Status of the mean nearest-neighbour distance, formation energy and band gap calculations for crystals that contain strontium

So far I have finished 10 crystals that contain strontium. The table shows their mean nearest-neighbour distance, formation energy and band gap, all calculated with r2SCAN in the unnamed plane-wave code.

```json
[
  {"crystal": "SrRuO3", "structure": "Cmcm", "mean nearest-neighbour distance (Å)": 2.10, "formation energy (eV/atom)": -1.960, "band gap (eV)": 0.000},
  {"crystal": "SrSnP", "structure": "P4/nmm", "mean nearest-neighbour distance (Å)": 2.66, "formation energy (eV/atom)": -0.878, "band gap (eV)": 0.000},
  {"crystal": "SrRh2", "structure": "cubic Laves", "mean nearest-neighbour distance (Å)": 2.88, "formation energy (eV/atom)": -0.277, "band gap (eV)": 0.000},
  {"crystal": "Sr2TiBiO6", "structure": "P4/mmm", "mean nearest-neighbour distance (Å)": 2.17, "formation energy (eV/atom)": -2.585, "band gap (eV)": 0.000},
  {"crystal": "SrCuO2", "structure": "P4/mmm", "mean nearest-neighbour distance (Å)": 2.12, "formation energy (eV/atom)": -1.926, "band gap (eV)": 0.000},
  {"crystal": "Sr2NbInO6", "structure": "P4/mmm", "mean nearest-neighbour distance (Å)": 2.15, "formation energy (eV/atom)": -2.804, "band gap (eV)": 0.480},
  {"crystal": "SrS3", "structure": "Aea2", "mean nearest-neighbour distance (Å)": 2.31, "formation energy (eV/atom)": -1.232, "band gap (eV)": 1.321},
  {"crystal": "Ba2SrO3", "structure": "Cmcm", "mean nearest-neighbour distance (Å)": 2.63, "formation energy (eV/atom)": -2.777, "band gap (eV)": 3.051},
  {"crystal": "BaSr2O3", "structure": "Cmcm", "mean nearest-neighbour distance (Å)": 2.56, "formation energy (eV/atom)": -2.823, "band gap (eV)": 3.177},
  {"crystal": "SrCaZrTiO6", "structure": "P-42c", "mean nearest-neighbour distance (Å)": 2.09, "formation energy (eV/atom)": -3.475, "band gap (eV)": 3.193}
]
```

Broadly, a crystal with a larger band gap has a lower formation energy in these results. The trend does not hold for SrS3 and Sr2TiBiO6. Although the band gap of SrS3 is larger (1.321 eV compared with 0.000 eV), its formation energy of −1.232 eV/atom is higher than the −2.585 eV/atom of Sr2TiBiO6.